This entry collects volume per atom, density and formation energy of 14 crystals that contain lead. We calculated everything with PBEsol, using GPAW. The mean atomic mass doesn't depend on the calculations at all. It follows from the formula.

```
crystal               volume per atom (Å³)  density (g/cm³)  mean atomic mass (u)  formation energy (eV/atom)
CsPbI2Br (P4/mmm)                     46.0              4.9                   135                      −1.250
Cs4SnPb3Br12 (Im-3m)                  39.9              4.6                   112                      −1.400
Cs4Sn3PbBr12 (Im-3m)                  38.8              4.4                   103                      −1.376
GePb7 (P-43m)                         38.3              8.3                   190                       0.297
Pb3TeSe2 (P2/m)                       29.9              8.4                   151                      −0.458
In3Pb5 (P3m1)                         28.2             10.2                   173                       0.017
SnPbPCl (P2/m)                        26.0              6.3                    98                      −0.404
AlPb (C2/m)                           23.8              8.2                   117                       0.190
Ge2PbSe3 (Immm)                       23.8              6.9                    98                      −0.309
AgPb (P4/mmm)                         22.8             11.5                   158                       0.093
Cs4Sn3PbF12 (Im-3m)                   21.2              5.2                    66                      −2.452
Pb6C5 (C2/m)                          17.6             11.2                   118                       1.563
Ga2PbH2 (P-3m1)                       15.1              7.7                    70                       0.191
Pb2SbAs3O12 (P312)                    13.2              6.6                    53                      −1.342
```

Roughly speaking, density follows formation energy: a higher formation energy mostly goes with a higher density. Not every pair follows it. For GePb7 the formation energy is 0.297 eV/atom and for AgPb it is 0.093 eV/atom, but the density of GePb7 (8.3 g/cm³) is lower than that of AgPb (11.5 g/cm³).